The table lists the electron affinity and minimum direct gap of 20 films with (010) faces, calculated with PBEsol in GPAW 26.7.0. The geometries used here were relaxed with PBE beforehand.

| crystal | crystal structure | film | electron affinity (eV) | minimum direct gap (eV) |
|---|---|---|---|---|
| HfO2(010) | P2_1/c | 10.4 Å | 1.811 | 2.0 |
| TeO2(010) | P2_12_12_1 | 7.7 Å | 2.533 | 2.9 |
| AlBN2(010) | Cm | 6.7 Å | 3.086 | 1.9 |
| Si2N2O(010) | Cmc2_1 | 11.1 Å | 3.530 | 3.2 |
| Ge2Sb2Te5(010) | Cm | 6.1 Å | 3.767 | 0.8 |
| GaIn2Sb2As(010) | Cm | 9.0 Å | 3.789 | 0.9 |
| Al2Ga2AsN3(010) | Cm | 8.4 Å | 3.998 | 0.9 |
| HfTiO4(010) | P2_1/m | 3.6 Å | 4.056 | 4.0 |
| Ta2O5(010) | Cmmm | 6.6 Å | 4.068 | 2.6 |
| Zn2Cd3S5(010) | Cm | 6.0 Å | 4.071 | 1.9 |
| Zn3Te2S(010) | Cm | 18.9 Å | 4.078 | 1.1 |
| SnS(010) | Pnma | 8.1 Å | 4.107 | 1.1 |
| AlGa3AsP3(010) | Cm | 9.8 Å | 4.337 | 1.3 |
| CuSbSe2(010) | Pnma | 8.1 Å | 4.423 | 0.9 |
| Al2AsP(010) | Cm | 11.9 Å | 4.468 | 1.4 |
| CaV2O6(010) | C2/m | 3.7 Å | 4.738 | 2.5 |
| MgV2O6(010) | C2/m | 6.9 Å | 4.811 | 2.8 |
| Zn2Cd2Hg2Te3S3(010) | – | 9 Å, S at the surface | 4.876 | 0.7 |
| SiGeO4(010) | P2_1/c | 4.4 Å | 5.527 | 3.0 |
| TiGeO4(010) | Cmmm | 9.8 Å | 6.954 | 0.6 |

The electron affinity says little about the minimum direct gap in this set of crystals. Compare Ta2O5(010) and Zn3Te2S(010): nearly equal electron affinity (4.068 eV, 4.078 eV), clearly different minimum direct gap (2.6 eV, 1.1 eV). HfTiO4(010) tops the table in minimum direct gap with 4.0 eV, while TiGeO4(010) is at the bottom with 0.6 eV.